**Gap between filled and empty levels and outward shift of the neighbours of point defects in crystals that contain strontium: Calculated Values**

Calculated with PBE in VASP, the gap between filled and empty levels and outward shift of the neighbours of 10 point defects in crystals that contain strontium are collected in the table below.

```json
[
  {"crystal": "Sr2ZrHfO6", "crystal structure": "P4/mbm", "defect": "Zr-on-Hf antisite, cell of 40 atoms", "gap between filled and empty levels (eV)": 3.8, "mean outward shift of neighbours (Å)": 0.01},
  {"crystal": "SrMgTeSe", "crystal structure": "R3m", "defect": "Mg vacancy, cell of 27 atoms", "gap between filled and empty levels (eV)": 0.0, "mean outward shift of neighbours (Å)": 0.17},
  {"crystal": "Sr2Li2Mg2O5", "crystal structure": "P-3m1", "defect": "O vacancy (next to 6 Sr), cell of 32 atoms", "gap between filled and empty levels (eV)": 0.3, "mean outward shift of neighbours (Å)": 0.04},
  {"crystal": "SrTe", "crystal structure": "rock salt", "defect": "Te vacancy, cell of 31 atoms", "gap between filled and empty levels (eV)": 0.2, "mean outward shift of neighbours (Å)": -0.05},
  {"crystal": "SrTi2PbO6", "crystal structure": "Pmm2", "defect": "O vacancy (site 1 of 4), cell of 29 atoms", "gap between filled and empty levels (eV)": 0.0, "mean outward shift of neighbours (Å)": 0.08},
  {"crystal": "Sr3P2O8", "crystal structure": "R-3m", "defect": "P vacancy, cell of 51 atoms", "gap between filled and empty levels (eV)": 0.9, "mean outward shift of neighbours (Å)": -0.28},
  {"crystal": "SrHfSb2Te2", "crystal structure": "P4mm", "defect": "Te-on-Sb antisite, cell of 24 atoms", "gap between filled and empty levels (eV)": 0.0, "mean outward shift of neighbours (Å)": 0.04},
  {"crystal": "SrZrNb2O8", "crystal structure": "C2", "defect": "Zr-on-Nb antisite (site 1 of 2), cell of 24 atoms", "gap between filled and empty levels (eV)": 0.0, "mean outward shift of neighbours (Å)": 0.13},
  {"crystal": "Sr4Se3S", "crystal structure": "Pm-3m", "defect": "S-on-Se antisite, cell of 32 atoms", "gap between filled and empty levels (eV)": 2.3, "mean outward shift of neighbours (Å)": -0.05},
  {"crystal": "SrTiO3", "crystal structure": "cubic perovskite", "defect": "Sr vacancy, cell of 39 atoms", "gap between filled and empty levels (eV)": 0.0, "mean outward shift of neighbours (Å)": 0.08}
]
```

Crystals with a larger gap between filled and empty levels mostly have a smaller outward shift of the neighbours. Compare the Zr-on-Hf antisite in Sr2ZrHfO6 with the P vacancy in Sr3P2O8: the gap between filled and empty levels is 3.8 eV against 0.9 eV, while the outward shift of the neighbours is 0.01 Å against -0.28 Å, so the Zr-on-Hf antisite in Sr2ZrHfO6 has the larger outward shift of the neighbours despite the larger gap between filled and empty levels.